In this example, 9 point defects in crystals that contain titanium are compared. Their distance to the site's neighbours, change in volume per atom and substitution energy were calculated with PET-OMAD-S, using UPET.

| crystal | crystal structure | defect | mean distance to neighbours (Å) | change in volume (%) | substitution energy (eV) |
|---|---|---|---|---|---|
| TiPd2WSi4 | P4/mmm | Cd-doped, cell of 32 atoms | 2.8701 | 1.6 | 2.017 |
| TiTaSi2 | P-6m2 | Ga-doped, cell of 36 atoms | 2.7981 | 0.4 | 0.367 |
| HfTi3Be4Si4 | P2/m | Nb-doped, cell of 24 atoms | 2.6742 | 0.5 | 0.214 |
| TiAl5Ru6 | Cmmm | Cd-doped, cell of 36 atoms | 2.6634 | 1.3 | 2.866 |
| Zr3TiN4 | P4/mmm | Cl-doped, cell of 32 atoms | 2.4586 | 3.3 | 4.013 |
| Ti4MoN5 | C2/m | S-doped, cell of 30 atoms | 2.3731 | 3.8 | 1.966 |
| ZrTi2N3 | I4/mmm | Sn-doped, cell of 30 atoms | 2.2077 | 2.2 | 6.047 |
| ZrTi3N4 | Pm-3m | Hf-doped, cell of 32 atoms | 2.1365 | -0.3 | -0.250 |
| TiNb3Mo2C3 | P3m1 | V-doped, cell of 36 atoms | 2.0511 | -0.7 | 0.501 |

The substitution energy ranges from -0.250 eV for Hf-doped ZrTi3N4 to 6.047 eV for Sn-doped ZrTi2N3. When the crystals are compared in pairs, the one with the larger change in volume per atom usually also has the higher substitution energy. An exception to this tendency is formed by Nb-doped HfTi3Be4Si4 and V-doped TiNb3Mo2C3. The change in volume per atom of Nb-doped HfTi3Be4Si4 is larger (0.5 % against -0.7 %), yet its substitution energy (0.214 eV) is lower than that of V-doped TiNb3Mo2C3 (0.501 eV). The 3 crystals that contain zirconium have a mean substitution energy of 3.270 eV. For the others, a mean of 1.322 eV is found.